Table of change in volume per atom and maximum atomic spin moment for point defects in crystals that contain strontium

Using PBEsol in Quantum ESPRESSO, we calculate the change in volume per atom and maximum atomic spin moment for each of 10 point defects in crystals that contain strontium. The table shows the values.

| crystal | crystal structure | defect | change in volume (%) | max. spin moment of an atom (μB) |
|---|---|---|---|---|
| Sr2ZnN2 | I4/mmm | Al-doped, cell of 25 atoms | 0.5 | 0.059 |
| BaSrTi2O6 | I4mm | 8.33% N | 0.7 | 0.542 |
| SrLaGaO4 | I4mm | Zn-doped, cell of 35 atoms | 0.3 | 0.144 |
| Sr2HfTiO6 | I4/m | In-doped, cell of 40 atoms | 2.2 | 0.090 |
| SrWO4 | I4_1/a | 12.5% N | 1.2 | 0.496 |
| SrNi4O8 | R-3m | 25% Co | -2.8 | 0.175 |
| BaSrHf2O6 | Cmmm | 8.33% N | 1.1 | 0.581 |
| SrTiO3 | cubic perovskite | 16.7% N | 2.0 | 0.530 |
| Sr2In2O5 | Ima2 | 10% P | 9.9 | 0.364 |
| SrFeCO2 | P4/mmm | 16.7% N | -0.6 | 1.959 |

We find no clear link between maximum atomic spin moment and change in volume per atom here. Al-doped Sr2ZnN2 gives the smallest maximum atomic spin moment we find in this table, 0.059 μB, while SrFeCO2 with 16.7% N gives the largest maximum atomic spin moment, 1.959 μB.